Below you find the density, volume per atom, Fermi velocity and density of states near the Fermi level of 7 crystals that contain manganese. None of these values were measured. They were calculated with PBE in VASP 6.6.1.

| crystal | density (g/cm³) | volume per atom (Å³) | mean Fermi velocity (×10⁵ m/s) | DOS within 0.2 eV of the Fermi level (states/eV per atom) |
|---|---|---|---|---|
| MnZnAlCu (P4mm) | 6.61 | 13.25 | 4.58 | 0.44 |
| Mn2ZnPd (P4/mmm) | 8.02 | 14.58 | 4.71 | 0.60 |
| MnFeNi (I4mm) | 8.46 | 11.09 | 2.25 | 1.40 |
| MnNi3 (P4/mmm) | 8.58 | 11.18 | 1.98 | 1.83 |
| MnFePd2 (P4/mmm) | 9.30 | 14.45 | 3.02 | 1.07 |
| MnPtSn (half-Heusler) | 10.23 | 19.95 | 5.17 | 0.65 |
| MnFe2Au (Pmm2) | 10.84 | 13.93 | 2.81 | 0.88 |

There is a tendency in the table. Crystals with a larger volume per atom generally show a higher Fermi velocity. It holds for most crystals, but not necessarily for all. Be careful with this trend. For MnNi3, the volume per atom is 11.18 Å³ and the Fermi velocity is 1.98 ×10⁵ m/s. For MnFeNi, the volume per atom is 11.09 Å³ and the Fermi velocity is 2.25 ×10⁵ m/s. Here the larger volume per atom comes with a Fermi velocity that is lower. Look at Mn2ZnPd and MnFePd2. They nearly share the same volume per atom: 14.58 Å³ against 14.45 Å³. But the Fermi velocity of Mn2ZnPd is 4.71 ×10⁵ m/s, while that of MnFePd2 is 3.02 ×10⁵ m/s. Which crystal has the largest volume per atom? The answer is MnPtSn, with 19.95 Å³. The smallest volume per atom is found for MnFeNi, with 11.09 Å³. Volumes from PBE tend to be a little too large. As a result, the densities come out a little too low.